Table of substitution energy and change in volume per atom for carbon-doped crystals

The table contains 10 carbon-doped crystals. For each crystal it shows the substitution energy and change in volume per atom, calculated with SevenNet-0 in SevenNet.

| crystal | crystal structure | defect | substitution energy (eV) | change in volume (%) |
|---|---|---|---|---|
| Si3N4 | P6_3/m | C-doped, cell of 28 atoms | 3.631 | 1.1 |
| ZrHf3N4 | Pm-3m | C-doped, cell of 32 atoms | 1.166 | 0.5 |
| Li3N | P6/mmm | C-doped, cell of 32 atoms | 3.520 | 3.1 |
| HfTaN2 | P-6m2 | C-doped, cell of 36 atoms | 1.276 | 0.4 |
| Sc2GaIn2N5 | Cm | C-doped, cell of 30 atoms | 1.615 | 0.3 |
| AlN | P6_3/mmc | C-doped, cell of 32 atoms | 3.442 | 0.5 |
| In3As2P | P3m1 | C-doped, cell of 24 atoms | 3.497 | −2.8 |
| Sn3N4 | P6_3/m | C-doped, cell of 28 atoms | 2.445 | 0.9 |
| NbH2 | fluorite | C-doped, cell of 24 atoms | 0.978 | 2.9 |
| YSc2N3 | P-3m1 | C-doped, cell of 24 atoms | 3.116 | 0.9 |

Knowing the change in volume per atom of a crystal in this table does not tell us much about its substitution energy. Two conventions apply to the defect energies: the defects are neutral, and atoms are exchanged with the pure elements.